In the table that follows, 10 crystals of space group C222 that contain silicon are listed together with their lattice parameter b and phonon-limited resistivity at 300 K, as calculated with PBEsol in the unnamed code.

```
crystal      b (Å)  resistivity from phonons at 300 K (μΩ cm)
NbMo2Si6     8.032                                      39.33
TiV2Si6      7.918                                      18.02
Ti2NbSi4Ge2  8.272                                      14.61
TiMo2Si6     8.026                                      68.20
NbW2Si6      8.038                                      32.98
Ti2WSi6      8.087                                      15.33
Ti2MoSi4Ge2  8.219                                      17.73
Ti2TaSi6     8.140                                      12.42
Ti2MoSi6     8.087                                      16.46
TiTa2Si6     8.216                                      12.71
```

In general, a higher phonon-limited resistivity at 300 K is accompanied by a smaller lattice parameter b, although the relation is not strict. The tendency does not hold for NbMo2Si6 and TiV2Si6. Here NbMo2Si6 has the higher phonon-limited resistivity at 300 K (39.33 μΩ cm, against 18.02 μΩ cm for TiV2Si6), but its lattice parameter b, 8.032 Å, is larger than the 7.918 Å found for TiV2Si6.